# Calculated Fermi velocity and density of states near the Fermi level of crystals of the WC type

For 6 crystals of the WC type, the table gives the Fermi velocity and density of states near the Fermi level, as calculated with SCAN in VASP 6.6.1. Structural relaxation was done separately, with LDA. The mean atomic mass is not a calculated result. It follows from the formula.

| crystal | mean Fermi velocity (×10⁵ m/s) | mean atomic mass (u) | DOS within 0.2 eV of the Fermi level (states/eV per atom) |
|---|---|---|---|
| DyY | 1.5 | 126 | 2.2 |
| LaY | 3.1 | 114 | 1.6 |
| SiC | 11.5 | 20 | 0.3 |
| YSc | 2.8 | 67 | 1.7 |
| LuY | 3.3 | 132 | 1.6 |
| WN | 7.7 | 99 | 0.5 |

Crystals with a higher Fermi velocity mostly have a lower density of states near the Fermi level. SiC has the highest Fermi velocity in the table, 11.5 ×10⁵ m/s, and DyY the lowest, 1.5 ×10⁵ m/s.